VASP 6.6.1 calculations at the LDA level were carried out for 14 crystals of space group P4mm that contain silver, and the resulting mean nearest-neighbour distance and density are tabulated below. The mean atomic mass given in the table is derived from the formula, not from the calculations.

| crystal | mean nearest-neighbour distance (Å) | density (g/cm³) | mean atomic mass (u) |
|---|---|---|---|
| Al2CuAg | 2.636 | 6.465 | 56 |
| BaNbAg2Sb4 | 2.903 | 8.015 | 117 |
| Cr2Ag6BrClO8 | 1.996 | 6.183 | 55 |
| BaZrAg2Sb4 | 2.941 | 7.814 | 116 |
| BaScAg2Sb4 | 2.958 | 7.389 | 111 |
| Ta3Ag3Sn2 | 2.864 | 12.983 | 138 |
| Na2Ag2TeSe | 2.841 | 5.905 | 78 |
| Hf3Ag3Sn2 | 2.875 | 12.042 | 137 |
| Fe2Co3Ag3 | 2.468 | 10.057 | 77 |
| BaHfAg2Sb4 | 2.940 | 8.600 | 127 |
| AgBiO2 | 2.256 | 10.075 | 87 |
| Zr2Ti2CuAg | 2.738 | 7.276 | 75 |
| Zr3Ag3Sn2 | 2.887 | 8.973 | 104 |
| BaTiAg2Sb4 | 2.915 | 7.627 | 111 |

Crystals with a higher mean atomic mass tend to have a higher density as well. This tendency is not followed by BaScAg2Sb4 and Fe2Co3Ag3. Although BaScAg2Sb4 has the higher mean atomic mass (111 u against 77 u), its density is lower (7.389 g/cm³ against 10.057 g/cm³).

The lower density of BaScAg2Sb4 compared with Fe2Co3Ag3, despite the heavier atoms of BaScAg2Sb4, results from its larger volume per atom, 24.9 Å³ against 12.6 Å³. Density being the mean atomic mass over the volume per atom, this difference in volume accounts for the result. The density ranges from 5.905 g/cm³ for Na2Ag2TeSe to 12.983 g/cm³ for Ta3Ag3Sn2. In the series BaTiAg2Sb4 7.627 g/cm³, BaZrAg2Sb4 7.814 g/cm³, BaHfAg2Sb4 8.600 g/cm³, a single element is replaced by the next one down its group, and the density rises at each step. With LDA, volumes usually come out slightly smaller than measured, so that densities are slightly too high.